**Crystals that contain iron: mean nearest-neighbour distance and formation energy**

The table lists the mean nearest-neighbour distance and formation energy of 20 crystals that contain iron, calculated with MACE-MPA-0 in MACE.

| crystal | structure | mean nearest-neighbour distance (Å) | formation energy (eV/atom) |
|---|---|---|---|
| FeGePb | P4_2/mcm | 2.708 | 0.2952 |
| Fe2Ni | cubic Laves | 2.456 | 0.1925 |
| FeCo2Ni2Ru | Pm | 2.504 | 0.0997 |
| Ga2FeAg | Amm2 | 2.603 | 0.0767 |
| MnFe2 | CdI2 type | 2.452 | 0.0695 |
| MnFe | CsCl type | 2.433 | 0.0534 |
| FeCo2Ni2Pd3 | Pm | 2.549 | 0.0207 |
| Fe9Ni2Pt | P4/mmm | 2.500 | -0.0059 |
| Fe2Ni2Pt | R-3m | 2.526 | -0.0075 |
| Fe2Ni5 | C2/m | 2.490 | -0.0400 |
| Fe3CoNi5Pd3 | Pmm2 | 2.559 | -0.0404 |
| Fe3Co4Ni5 | Pmmm | 2.494 | -0.0417 |
| FePdAs | P-62m | 2.568 | -0.0467 |
| FeNi2 | Cmmm | 2.502 | -0.0678 |
| FePtB | Fmmm | 2.267 | -0.1051 |
| AlInFe2Co4 | R-3m | 2.442 | -0.1261 |
| Fe3Ni5Pt4 | Pmmm | 2.600 | -0.1852 |
| MnFe3Ni2B6 | Amm2 | 1.943 | -0.3282 |
| TiFeH2 | Cmmm | 1.843 | -0.3318 |
| Sc6FeTe2 | P-62m | 2.829 | -0.6395 |

A clear trend of the formation energy with the mean nearest-neighbour distance is not found for these crystals. Sc6FeTe2 has the largest mean nearest-neighbour distance (2.829 Å) and TiFeH2 the smallest (1.843 Å).